Calculated band gap and mean nearest-neighbour distance of crystals of four elements

The 7 crystals of four elements in the table were treated with WC in SIESTA, and their band gap and mean nearest-neighbour distance are given as calculated.

| crystal | band gap (eV) | mean nearest-neighbour distance (Å) |
|---|---|---|
| SrCaPI (P4/mmm) | 0.0 | 3.0621 |
| MgZnCdSe3 (P3m1) | 1.1 | 2.5365 |
| In2NiAg2Au (P3m1) | 0.0 | 2.7261 |
| Cd2Sn2TeS3 (Pmmm) | 0.0 | 2.8138 |
| Sr2HfSnO6 (P4/mmm) | 2.3 | 2.2103 |
| BaTiB2O6 (R-3) | 2.6 | 1.5781 |
| TiVCN (P4/mmm) | 0.0 | 2.0835 |

At the top of the mean nearest-neighbour distance scale stands SrCaPI with 3.0621 Å, at the bottom BaTiB2O6 with 1.5781 Å. The band gap broadly decreases as the mean nearest-neighbour distance increases across the table. One departure from this trend concerns MgZnCdSe3 and TiVCN. Although the mean nearest-neighbour distance of MgZnCdSe3 is larger (2.5365 Å versus 2.0835 Å), its band gap is larger (1.1 eV versus 0.0 eV).